Crystals that contain vanadium: electronic permittivity and band gap

Calculations with PBEsol, run in Quantum ESPRESSO 7.5, supply the electronic permittivity and band gap of the 10 crystals that contain vanadium in the table. The mean atomic mass in the table follows from the formula and not from the calculations.

```
crystal,electronic relative permittivity,mean atomic mass (u),band gap (eV)
VTl3Se4 (I-43m),10.11,122,1.51
BiVO4 (I4_1/amd),5.73,54,2.59
VCu3S4 (P-43m),7.58,46,1.05
YV2BiO8 (I-4m2),5.02,44,2.74
Cs2SrV4O12 (P4/mmm),3.33,39,2.62
Li2VCuS4 (P-42m),4.30,32,1.23
V2ZnO6 (C2/m),6.17,29,2.18
MgV2O6 (C2/m),4.11,25,2.52
VBO4 (I-4),3.55,21,2.94
Li3VO4 (Pmn2_1),3.24,17,4.02
```

At the top of the range in electronic permittivity stands VTl3Se4 with 10.11. At the bottom stands Li3VO4 with 3.24. The table shows a tendency for the mean atomic mass to increase along with the electronic permittivity. V2ZnO6 and YV2BiO8 run against this trend: V2ZnO6 has the higher electronic permittivity (6.17 against 5.02), yet its mean atomic mass is lower, 29 u against 44 u. A mean electronic permittivity of 4.45 characterizes the 7 crystals that contain oxygen, while the remaining crystals average 7.33.

Whether all of these crystals can be made is a question that calculations of this kind do not answer, and some of them exist only on paper.